For 7 germanium vacancies we calculated the outward shift of the neighbours and maximum shift of a host atom with Tersoff, using LAMMPS. The results are collected in the table below.

\begin{tabular}{lrrrr}
\hline
crystal & crystal structure & defect & mean outward shift of neighbours (Å) & max. shift of a host atom (Å) \\
\hline
Si5Ge2 & R3m & Ge vacancy (site 2 of 4), cell of 41 atoms & -0.66 & 2.56 \\
Si7Ge5 & Cm & Ge vacancy (site 5 of 5), cell of 35 atoms & -0.65 & 2.55 \\
Si6Ge & R3m & Ge vacancy (site 1 of 2), cell of 41 atoms & -0.15 & 0.63 \\
Si2Ge & P3m1 & Ge vacancy (site 1 of 4), cell of 47 atoms & -0.12 & 0.67 \\
SiGe3 & Cm & Ge vacancy (site 1 of 9), cell of 35 atoms & 0.10 & 0.10 \\
SiGe6 & C2/m & Ge vacancy (site 1 of 6), cell of 41 atoms & 0.13 & 0.20 \\
Ge & I4\_1/amd & Ge vacancy, +0.5\% biaxial strain in the (001) plane, cell of 31 atoms & 0.14 & 0.14 \\
\hline
\end{tabular}

The largest maximum shift of a host atom in the table belongs to the Ge vacancy in Si5Ge2, and the smallest maximum shift of a host atom belongs to the Ge vacancy in SiGe3. Sorting by outward shift of the neighbours and by maximum shift of a host atom gives broadly opposite orders, since crystals with a larger outward shift of the neighbours tend to have a smaller maximum shift of a host atom. The Ge vacancy in Si2Ge and the Ge vacancy in Si6Ge go against this tendency. The outward shift of the neighbours of the Ge vacancy in Si2Ge (-0.12 Å) is larger than that of the Ge vacancy in Si6Ge (-0.15 Å), yet its maximum shift of a host atom (0.67 Å) is larger than the maximum shift of a host atom of the Ge vacancy in Si6Ge (0.63 Å).